Values of minimum direct gaps for a set of crystals of three elements

We start from a table of 8 crystals of three elements. The columns give the minimum direct gaps, which were obtained from r2SCANh calculations run in the unnamed code. Keep in mind where the structures come from. They were relaxed earlier with PBE. The mean atomic mass is listed for reference. It was not computed. It is fixed by the formula.

| crystal | minimum direct gap (eV) | mean atomic mass (u) |
|---|---|---|
| GaInAs2 (R3m) | 0.3 | 84 |
| NaCuTe (P4/nmm) | 1.8 | 71 |
| ScInN2 (C2) | 2.9 | 47 |
| ZnSnO3 (R3c) | 2.6 | 46 |
| YScN2 (C2) | 1.6 | 40 |
| Zr2TiO6 (Immm) | 3.0 | 36 |
| Mg3ZnO4 (R-3m) | 4.8 | 25 |
| MgSiO3 (R-3) | 7.7 | 20 |

Which crystal has the largest minimum direct gap? It is MgSiO3, at 7.7 eV. The smallest belongs to GaInAs2, at 0.3 eV. Now compare mean atomic mass and minimum direct gap. Crystals with a higher mean atomic mass mostly have a smaller minimum direct gap. This is a tendency, not a strict rule. Here is a case that breaks the rule. ScInN2 has a mean atomic mass of 47 u, YScN2 one of 40 u. So the mean atomic mass is higher for ScInN2. Its minimum direct gap is 2.9 eV, though, and that is larger than 1.6 eV for YScN2.